# Crystals that contain aluminium, minimum optical phonon frequency, volume per atom and maximum zone-centre phonon frequency without LO shift from calculation

For 11 crystals that contain aluminium, minimum optical phonon frequency, volume per atom and maximum zone-centre phonon frequency without LO shift were computed at the MACE-MPA-0 level using MACE and are summarized in the table.

```
crystal     structure  min. optical phonon at Γ (cm⁻¹)  volume per atom (Å³)  max. phonon at Γ, no LO shift (cm⁻¹)
Sc3Al2BN6        C2/m                           -643.1                 10.80                                  1299
Al2CoNi        Pmn2_1                             39.3                 12.01                                   362
YSc2Al2As5        R3m                             45.0                 20.56                                   248
Cr4AlCuTe8      F-43m                             62.4                 26.49                                   263
Ga3AlAs4           Cm                             63.2                 23.67                                   332
Al2WB2           Imm2                             85.5                 12.43                                   707
Al2CuPt          P4mm                             95.6                 14.54                                   311
Al7Co2Ni5        P2/m                            101.8                 11.89                                   350
CaAlNO         Pmc2_1                            121.3                 13.58                                   676
Al2NiCu          P4mm                            135.0                 12.97                                   328
Al2O3            C2/m                            186.2                  9.66                                   796
```

- A larger volume per atom is mostly accompanied by a lower maximum zone-centre phonon frequency without LO shift.
- For Ga3AlAs4 and Al2CuPt the trend does not hold: Ga3AlAs4 has the larger volume per atom (23.67 Å³, 14.54 Å³ for Al2CuPt), and its maximum zone-centre phonon frequency without LO shift of 332 cm⁻¹ is higher than the 311 cm⁻¹ of Al2CuPt.
- The maximum zone-centre phonon frequency without LO shift averages 301 cm⁻¹ over the 3 entries that contain copper and 596 cm⁻¹ over all other entries.

Where the table lists a negative phonon frequency, that frequency is imaginary. Such a mode implies that this form of the structure is not stable. Whether each of these crystals can be made is not addressed by calculations of this kind, and some exist only in computation.